Band gap and mean nearest-neighbour distance of crystals that contain sodium, a worked exercise

Consider the following 7 crystals that contain sodium. Their band gap and mean nearest-neighbour distance were calculated using the unnamed code at the r2SCAN level, and the results are given in the table.

| crystal | structure | band gap (eV) | mean nearest-neighbour distance (Å) |
|---|---|---|---|
| NaBiS2 | Fdd2 | 1.5 | 2.70 |
| Na2AuPdPb2 | F222 | 0.0 | 2.94 |
| NaY2CuS4 | Cmcm | 1.2 | 2.56 |
| Ba2NaTa3O10 | P4/mmm | 2.6 | 2.10 |
| NaAlGa | P4/nmm | 0.0 | 2.80 |
| NaC | Immm | 3.8 | 1.92 |
| NaBiS2 | P4/mmm | 0.0 | 2.76 |

At one end of the range of mean nearest-neighbour distances stands Na2AuPdPb2, with 2.94 Å. At the other end is NaC, with 1.92 Å. Crystals with a larger mean nearest-neighbour distance tend, on the whole, to have a smaller band gap. Compare NaBiS2 (Fdd2) with NaY2CuS4: NaBiS2 (Fdd2) has the larger mean nearest-neighbour distance, 2.70 Å as against 2.56 Å, and yet its band gap (1.5 eV) is larger than that of NaY2CuS4 (1.2 eV).